Results for distance to the site's neighbours, substitution energy and change in volume per atom of chlorine-doped crystals

The table lists the distance to the site's neighbours, substitution energy and change in volume per atom of 19 chlorine-doped crystals, as calculated with PET-OMat-S in UPET.

| crystal | crystal structure | defect | mean distance to neighbours (Å) | substitution energy (eV) | change in volume (%) |
|---|---|---|---|---|---|
| HfN | rock salt | Cl-doped, cell of 54 atoms | 2.530 | 4.875 | 2.0 |
| Hg2SeS | P3m1 | Cl-doped, cell of 36 atoms | 2.972 | -0.835 | 0.6 |
| YS | rock salt | Cl-doped, cell of 32 atoms | 2.912 | 1.394 | 0.4 |
| MgSe | rock salt | Cl-doped, cell of 54 atoms | 2.864 | -0.266 | -0.2 |
| Hf3CN2 | Immm | Cl-doped, cell of 30 atoms | 2.543 | 2.998 | 2.8 |
| ZnS | R3m | Cl-doped, cell of 30 atoms | 2.624 | 0.661 | 1.3 |
| TiWC2 | R-3m | Cl-doped, cell of 52 atoms | 2.506 | 0.898 | 2.5 |
| Cd4Hg2Se5S | P3m1 | Cl-doped, cell of 36 atoms | 2.964 | -0.606 | 1.0 |
| TaNbN | P31m | Cl-doped, cell of 27 atoms | 2.362 | 4.957 | 3.5 |
| CrCuS2 | R3m | Cl-doped, cell of 28 atoms | 2.455 | 0.220 | 1.0 |
| CdTe | zinc blende | Cl-doped, cell of 32 atoms | 2.968 | -0.435 | 0.0 |
| Cd4Se3S | P-43m | Cl-doped, cell of 32 atoms | 2.887 | -0.357 | 1.6 |
| CdHgTeS | P-4m2 | Cl-doped, cell of 32 atoms | 3.026 | -0.833 | 2.0 |
| HfCu2Se3 | C2/m | Cl-doped, cell of 24 atoms | 2.885 | 0.313 | 0.7 |
| ZnCd5Se2S4 | Cm | Cl-doped, cell of 24 atoms | 2.813 | 0.013 | 2.1 |
| IrSbS | Pmn2_1 | Cl-doped, cell of 24 atoms | 2.640 | 0.848 | 1.4 |
| Mg4Te3Se | P-4m2 | Cl-doped, cell of 32 atoms | 2.794 | 0.310 | 0.6 |
| BeTe | zinc blende | Cl-doped, cell of 54 atoms | 2.568 | 0.395 | -0.3 |
| Ca2Si3C | R32 | Cl-doped, cell of 24 atoms | 2.611 | -1.876 | 11.2 |

A tendency is seen for the substitution energy to fall as the distance to the site's neighbours rises: a larger distance to the site's neighbours mostly goes with a lower substitution energy. Against the trend, a larger distance to the site's neighbours is found for Cl-doped YS than for Cl-doped Ca2Si3C (2.912 Å and 2.611 Å), whereas the substitution energy of Cl-doped YS is higher: 1.394 eV, compared with -1.876 eV. For Cl-doped HfN and Cl-doped TiWC2, the distances to the site's neighbours of 2.530 Å and 2.506 Å are close, whereas the substitution energies, 4.875 eV and 0.898 eV, are not. For Cl-doped TaNbN a substitution energy of 4.957 eV was obtained, the highest in the set, and for Cl-doped Ca2Si3C one of -1.876 eV, the lowest. Averaged over the 3 crystals that contain nitrogen, the substitution energy is 4.277 eV, while the remaining crystals average -0.010 eV. The energies listed are those of neutral defects, with the atoms added or removed taken from or given to the pure elements.